For 9 crystals that contain magnesium we calculated the band gaps with AM05, running Quantum ESPRESSO, and the results are summarised below. All structures were relaxed with PBEsol before these calculations. The mean atomic mass follows from the formula alone and needs no calculation.

| crystal | mean atomic mass (u) | band gap (eV) |
|---|---|---|
| MgAuAs (P6_3mc) | 98.7 | 0.00 |
| Mg3ZnSe4 (R-3m) | 56.8 | 0.84 |
| MgZnCdSe3 (P3m1) | 73.2 | 1.02 |
| Mg2TeS (P6_3mc) | 52.1 | 1.58 |
| Mg3ZnS4 (R-3m) | 33.3 | 1.69 |
| Mg2CdS3 (I-4m2) | 42.9 | 2.43 |
| Mg3Se2S (I-4m2) | 43.8 | 2.77 |
| Mg3ZnO4 (R-3m) | 25.3 | 3.27 |
| MgGeO3 (R-3) | 29.0 | 3.93 |

- In most cases a crystal with a larger band gap has a lower mean atomic mass.
- One exception is Mg3Se2S, whose band gap of 2.77 eV is larger than the 1.69 eV of Mg3ZnS4, whilst its mean atomic mass, 43.8 u, is higher than 33.3 u.
- Of these crystals, MgGeO3 has the largest band gap, at 3.93 eV, whilst MgAuAs has the smallest band gap, at 0.00 eV.
- In Mg3ZnO4 3.27 eV, Mg3ZnS4 1.69 eV, Mg3ZnSe4 0.84 eV, where one element moves down its group, the band gap goes down at every step.